Point defects in crystals that contain gallium compared by substitution energy and distance to the site's neighbours

For 11 point defects in crystals that contain gallium, the table gives substitution energy and distance to the site's neighbours. Everything in it was computed with PBE in GPAW.

```json
[
  {"crystal": "SrGa2H2", "crystal structure": "P-3m1", "defect": "Zr-doped, cell of 40 atoms", "substitution energy (eV)": 2.611, "mean distance to neighbours (Å)": 2.202},
  {"crystal": "GaAs", "crystal structure": "zinc blende", "defect": "Fe-doped, cell of 32 atoms", "substitution energy (eV)": 1.778, "mean distance to neighbours (Å)": 2.408},
  {"crystal": "GaP", "crystal structure": "zinc blende", "defect": "Si-doped, cell of 32 atoms", "substitution energy (eV)": 1.765, "mean distance to neighbours (Å)": 2.406},
  {"crystal": "GaSe", "crystal structure": "–", "defect": "Ge-doped, sheet, cell of 36 atoms", "substitution energy (eV)": 1.568, "mean distance to neighbours (Å)": 2.569},
  {"crystal": "Al5Ga3As8", "crystal structure": "P3m1", "defect": "Sn-doped, cell of 48 atoms", "substitution energy (eV)": 1.302, "mean distance to neighbours (Å)": 2.687},
  {"crystal": "AgGaS2", "crystal structure": "I-42d", "defect": "Zn-doped, cell of 32 atoms", "substitution energy (eV)": 0.833, "mean distance to neighbours (Å)": 2.344},
  {"crystal": "Ga2SbAs", "crystal structure": "P3m1", "defect": "Cd-doped, cell of 36 atoms", "substitution energy (eV)": 0.434, "mean distance to neighbours (Å)": 2.695},
  {"crystal": "YGa5Co", "crystal structure": "P4/mmm", "defect": "Zr-doped, cell of 28 atoms", "substitution energy (eV)": 0.324, "mean distance to neighbours (Å)": 2.944},
  {"crystal": "Ga3SbAs2", "crystal structure": "I-4m2", "defect": "In-doped, cell of 30 atoms", "substitution energy (eV)": 0.173, "mean distance to neighbours (Å)": 2.664},
  {"crystal": "GaInAs2", "crystal structure": "P-4m2", "defect": "Se-doped, cell of 32 atoms", "substitution energy (eV)": -0.011, "mean distance to neighbours (Å)": 2.699},
  {"crystal": "Ti2GaAs3", "crystal structure": "P-6m2", "defect": "Cd-doped, cell of 24 atoms", "substitution energy (eV)": -0.184, "mean distance to neighbours (Å)": 2.914}
]
```

There is a general tendency for the substitution energy to be lower where the distance to the site's neighbours is larger, with some exceptions. Fe-doped GaAs doesn't fit that tendency. Its distance to the site's neighbours is larger than that of Zn-doped AgGaS2 (2.408 Å against 2.344 Å), yet its substitution energy is higher (1.778 eV against 0.833 eV). Cd-doped Ga2SbAs and In-doped Ga3SbAs2 are another exception: Cd-doped Ga2SbAs has the larger distance to the site's neighbours (2.695 Å against 2.664 Å), but its substitution energy is higher (0.434 eV against 0.173 eV). Sn-doped Al5Ga3As8 and Se-doped GaInAs2 are practically tied on distance to the site's neighbours (2.687 Å vs. 2.699 Å), while the substitution energy differs clearly (1.302 eV vs. -0.011 eV). At the top end for distance to the site's neighbours is Zr-doped YGa5Co with 2.944 Å. At the bottom is Zr-doped SrGa2H2 with 2.202 Å.

These are neutral defects, with energies given for atom exchange with the pure elements.